# Calculated distance to the site's neighbours, maximum gap near the Fermi level and change in volume per atom for point defects in crystals that contain selenium

The table lists distance to the site's neighbours, maximum gap near the Fermi level and change in volume per atom for 10 point defects in crystals that contain selenium. I calculated every value with PBEsol, running GPAW.

| crystal | crystal structure | defect | mean distance to neighbours (Å) | max. gap near the Fermi level (eV) | change in volume (%) |
|---|---|---|---|---|---|
| GeSnTeSe | R3m | 14.3% I | 3.18 | 0.3 | 3.774 |
| ZnSe2 | Pa-3 | Sb-doped, cell of 24 atoms | 2.63 | 0.3 | 1.508 |
| Cd2SeS | R3m | F-doped, cell of 28 atoms | 2.67 | 0.4 | 0.693 |
| MgCd4Te4Se | Cm | 8.33% Sb | 2.74 | 0.7 | -0.214 |
| Cd4SeS3 | P-43m | Ag-doped, cell of 32 atoms | 2.50 | 0.7 | -0.732 |
| ZnCd2Se3 | P3m1 | Li-doped, cell of 36 atoms | 2.57 | 0.7 | 0.071 |
| NbCu3Se4 | P-43m | Re-doped, cell of 32 atoms | 2.40 | 0.7 | -0.258 |
| GeSe2 | I-42d | 25% Al | 2.40 | 1.0 | -4.842 |
| ZnSe | wurtzite | As-doped, cell of 36 atoms | 2.38 | 1.2 | -0.119 |
| Ge3SnSe8 | P-4 | Si-doped, cell of 24 atoms | 2.29 | 1.4 | -0.479 |

- Of all the crystals here, GeSnTeSe with 14.3% I has the largest distance to the site's neighbours (3.18 Å) and Si-doped Ge3SnSe8 the smallest (2.29 Å).
- Where the distance to the site's neighbours is larger, the maximum gap near the Fermi level tends to be smaller.
- Compare MgCd4Te4Se with 8.33% Sb with Sb-doped ZnSe2. The distance to the site's neighbours of MgCd4Te4Se with 8.33% Sb is larger (2.74 Å against 2.63 Å), and still its maximum gap near the Fermi level of 0.7 eV is larger than that of Sb-doped ZnSe2, which is 0.3 eV.